### Calculated longitudinal speed of sound, Debye temperature and elastic constant C33 of crystals of space group P4/mmm

The table lists the longitudinal speed of sound, Debye temperature and elastic constant C33 of 15 crystals of space group P4/mmm, calculated with rigid-ion Morse in LAMMPS 22 Jul 2025. The mean atomic mass is not a calculated result but follows directly from the formula.

| crystal | longitudinal speed of sound (km/s) | elastic Debye temperature (K) | C33 (GPa) | mean atomic mass (u) |
|---|---|---|---|---|
| BaCaSn2O6 | 6.6 | 524.58 | 286.4 | 51.1 |
| SrAl2SnO6 | 7.2 | 546.15 | 320.4 | 35.6 |
| SrMgO2 | 6.3 | 492.51 | 200.5 | 36.0 |
| Ba3Zr2TiO9 | 7.1 | 557.96 | 328.8 | 52.4 |
| Ba4Zr3SnO12 | 6.9 | 537.65 | 343.4 | 56.7 |
| Sr2ZrSnO6 | 7.2 | 563.39 | 348.6 | 48.1 |
| SrCaSn2O6 | 7.0 | 558.85 | 300.2 | 46.1 |
| SrZrAl2O6 | 7.7 | 618.13 | 336.2 | 32.9 |
| SrZnSn2O6 | 6.6 | 526.76 | 295.0 | 48.6 |
| BaSrTi2O6 | 7.2 | 577.14 | 237.3 | 41.7 |
| Ba2ZrGeO6 | 7.0 | 560.20 | 339.6 | 53.5 |
| BaSrGe2O6 | 7.0 | 569.88 | 258.6 | 46.6 |
| Sr3MgO4 | 5.5 | 414.09 | 190.6 | 43.9 |
| BaCaZr2O6 | 7.7 | 586.80 | 400.6 | 45.6 |
| Ca2ZrTiO6 | 8.7 | 692.57 | 370.4 | 31.5 |

There is a broad tendency for the elastic constant C33 and the longitudinal speed of sound to rise together, with some exceptions. Ba4Zr3SnO12 does not follow this pattern: its elastic constant C33 is higher than that of BaSrTi2O6 (343.4 GPa against 237.3 GPa), yet its longitudinal speed of sound is lower (6.9 km/s against 7.2 km/s). Not all of these crystals need be possible to make. Calculations like these do not decide that, and some exist only on paper.